## Crystals of space group Fm-3m that contain chlorine and their density and lattice parameter a

Using UPET at the PET-MAD-S 1.6 level, we obtain the density and lattice parameter a for 16 crystals of space group Fm-3m that contain chlorine. The table below summarizes them. The column of mean atomic masses follows from the formulas and owes nothing to the calculations.

```
crystal     mean atomic mass (u)  density (g/cm³)  a (Å)
K6CdCl8                       42             2.17  12.45
Na2PtCl6                      50             3.44   9.57
Li6CdCl8                      29             2.61  10.36
Rb2GaAuCl6                    65             4.10  10.17
Cs2TiCl6                      58             3.20  10.30
K3InCl6                       44             2.33  10.82
Na6CdCl8                      36             2.53  11.20
K2SnCl6                       46             2.72  10.00
Cs2InCuCl6                    66             4.09  10.22
K2GaAuCl6                     56             3.59  10.11
Rb2NaSbCl6                    53             2.89  10.67
Cs2PbClF6                     62             4.58   9.67
Cs2LiYCl6                     57             3.30  10.49
Cs2PdCl6                      65             3.53  10.32
Cs2NaLaCl6                    64             3.21  10.98
Rb2InAgCl6                    61             3.56  10.42
```

K6CdCl8 shows the largest lattice parameter a in the table (12.45 Å), while Na2PtCl6 shows the smallest (9.57 Å). A higher density tends to go with a smaller lattice parameter a in this table. Rb2InAgCl6 and K2SnCl6 depart from the trend. With a density of 3.56 g/cm³, Rb2InAgCl6 exceeds K2SnCl6 (2.72 g/cm³), yet the lattice parameter a of Rb2InAgCl6, 10.42 Å, is larger than that of K2SnCl6, 10.00 Å.